Results for crystals that contain germanium: Young's modulus, bulk modulus, density and mean nearest-neighbour distance

Below are the calculated Young's modulus, bulk modulus, density and mean nearest-neighbour distance of 7 crystals that contain germanium. The calculations used PET-MAD-S 1.6 as implemented in UPET.

```
crystal                Young's modulus (GPa)  bulk modulus (GPa)  density (g/cm³)  mean nearest-neighbour distance (Å)
HfPtGe (half-Heusler)                  147.3               155.1           12.919                                2.651
TlAgGeF6 (F-43m)                        29.2                49.3            5.466                                2.009
Ge3Sn2 (Cm)                             71.2                50.8            5.450                                2.543
GeSn (P-3m1)                            56.1                47.4            5.392                                2.641
ZnBeGeSnP4 (Ama2)                      116.6                73.0            4.032                                2.299
Si8GeSnC10 (Pm)                        377.2               198.3            4.020                                1.898
Si8GeC7 (Pm)                           272.2               166.8            3.344                                1.860
```

Crystals with a higher density tend to have a larger mean nearest-neighbour distance as well, though not in every case. A departure from this pattern is seen for TlAgGeF6 and GeSn. Their densities are 5.466 g/cm³ and 5.392 g/cm³, so TlAgGeF6 has the higher density, but the mean nearest-neighbour distances are 2.009 Å and 2.641 Å, so the mean nearest-neighbour distance of TlAgGeF6 is smaller. TlAgGeF6 and GeSn have nearly the same density (5.466 g/cm³ and 5.392 g/cm³), yet their mean nearest-neighbour distances differ clearly: 2.009 Å and 2.641 Å.